Selected crystals of space group P4/nmm and their calculated minimum direct gap, mean nearest-neighbour distance and formation energy

This table gives calculated values of the minimum direct gap, mean nearest-neighbour distance and formation energy for 10 crystals of space group P4/nmm. The calculations used HSE06 and were carried out in VASP 6.6.1.

| crystal | minimum direct gap (eV) | mean nearest-neighbour distance (Å) | formation energy (eV/atom) |
|---|---|---|---|
| ScAlN2 | 1.292 | 2.0036 | -1.6466 |
| CaHfN2 | 2.863 | 2.1087 | -1.5305 |
| CsRbS | 2.830 | 3.2503 | -0.9748 |
| ScGaN2 | 1.497 | 2.0564 | -1.0941 |
| WO3 | 1.730 | 1.8160 | -2.1207 |
| RbKS | 3.109 | 3.1772 | -1.0675 |
| Na2InH4O4F | 5.133 | 1.3598 | -1.5162 |
| ScInN2 | 1.692 | 2.2424 | -0.9235 |
| BaHfN2 | 2.329 | 2.2237 | -1.4861 |
| Na2InH4IO4 | 4.416 | 1.4497 | -1.3350 |

The formation energy and the mean nearest-neighbour distance vary largely in the same direction: a higher formation energy usually coincides with a larger mean nearest-neighbour distance. A counterexample is provided by Na2InH4IO4 and CaHfN2. With a formation energy of -1.3350 eV/atom, Na2InH4IO4 exceeds the -1.5305 eV/atom of CaHfN2 in this respect, yet its mean nearest-neighbour distance is smaller: 1.4497 Å, as opposed to 2.1087 Å for CaHfN2. A further exception is found for ScGaN2 and BaHfN2: ScGaN2 has the higher formation energy of the two (-1.0941 eV/atom against -1.4861 eV/atom), yet its mean nearest-neighbour distance of 2.0564 Å is smaller than that of BaHfN2 (2.2237 Å). Among the crystals in the table, CsRbS has the largest mean nearest-neighbour distance, at 3.2503 Å, and Na2InH4O4F has the smallest mean nearest-neighbour distance, at 1.3598 Å. In the series ScAlN2 2.0036 Å, ScGaN2 2.0564 Å, ScInN2 2.2424 Å, a single element is replaced by the next one down its group of the periodic table, and the mean nearest-neighbour distance rises at each step.